### Density and volume per atom computed for crystals of space group F-43m

Calculations with PET-OMat-S in UPET 0.3.1 give the density and volume per atom of the 9 crystals of space group F-43m shown in the table. Note on the columns: the mean atomic mass is obtained from the formula, not from the calculations.

| crystal | density (g/cm³) | volume per atom (Å³) | mean atomic mass (u) |
|---|---|---|---|
| YZrPt4 | 14.528 | 18.3 | 160.1 |
| Li2GaAu | 7.675 | 15.2 | 70.1 |
| Li2AgSn | 5.579 | 17.9 | 60.1 |
| TiNi4GeO8 | 5.480 | 10.5 | 34.5 |
| Li2AgSb | 5.477 | 18.5 | 60.9 |
| KNdMgHg | 5.434 | 31.2 | 102.1 |
| MnAl4HgSe8 | 5.117 | 23.1 | 71.1 |
| GdYAl4 | 4.779 | 20.5 | 59.0 |
| ZrSiO4 | 2.135 | 23.8 | 30.6 |

The largest volume per atom in the table belongs to KNdMgHg, with 31.2 Å³. The smallest belongs to TiNi4GeO8, with 10.5 Å³. A higher density mostly goes with a smaller volume per atom in this table.

An exception: YZrPt4 has a higher density than TiNi4GeO8 (14.528 g/cm³ and 5.480 g/cm³), but the volume per atom of YZrPt4, 18.3 Å³, is larger than that of TiNi4GeO8, 10.5 Å³. The mean atomic mass of YZrPt4 is 160.1 u, that of TiNi4GeO8 is 34.5 u. This difference outweighs the larger volume per atom of YZrPt4, and so YZrPt4 is denser than TiNi4GeO8. A further exception is KNdMgHg. Its density is higher than that of GdYAl4 (5.434 g/cm³ against 4.779 g/cm³), yet its volume per atom is larger (31.2 Å³ against 20.5 Å³). KNdMgHg is denser than GdYAl4 even though its atoms take up more room. The reason is the mean atomic mass, 102.1 u for KNdMgHg and 59.0 u for GdYAl4. Since density is mass over volume per atom, the heavier atoms decide the comparison.